**Crystals of space group P-43m that contain selenium with their computed density and lattice parameter a**

Listed are 9 crystals of space group P-43m that contain selenium together with their density and lattice parameter a. The numbers come from calculations with PET-MAD-S 1.6+D3(BJ), run in UPET 0.3.1. Unlike the other columns, the mean atomic mass comes from the formula alone and needs no calculation.

| crystal | density (g/cm³) | a (Å) | mean atomic mass (u) |
|---|---|---|---|
| Be4TeSe3 | 4.573 | 5.259 | 50.07 |
| Be4Te3Se | 4.967 | 5.501 | 62.23 |
| Cd4SeS3 | 5.029 | 5.909 | 78.10 |
| Cd4Se3S | 5.429 | 6.035 | 89.83 |
| Cd4TeSe3 | 5.656 | 6.206 | 101.77 |
| Cd4Te3Se | 5.736 | 6.414 | 113.93 |
| Hg4Se3S | 7.839 | 6.100 | 133.92 |
| Hg4TeSe3 | 7.908 | 6.258 | 145.86 |
| Hg4Te3Se | 7.845 | 6.444 | 158.02 |

Of all entries, Hg4Te3Se has the largest lattice parameter a (6.444 Å) and Be4TeSe3 has the smallest lattice parameter a (5.259 Å). Looking down the table, you will see that a larger lattice parameter a mostly comes with a higher mean atomic mass, although not in every case. The trend does not hold for Hg4Se3S compared with Cd4TeSe3. Although Hg4Se3S has the higher mean atomic mass, 133.92 u against 101.77 u, its lattice parameter a of 6.100 Å is smaller than the 6.206 Å of Cd4TeSe3. Among these crystals, 3 contain mercury. Their mean lattice parameter a is 6.267 Å, while the rest have a mean lattice parameter a of 5.887 Å.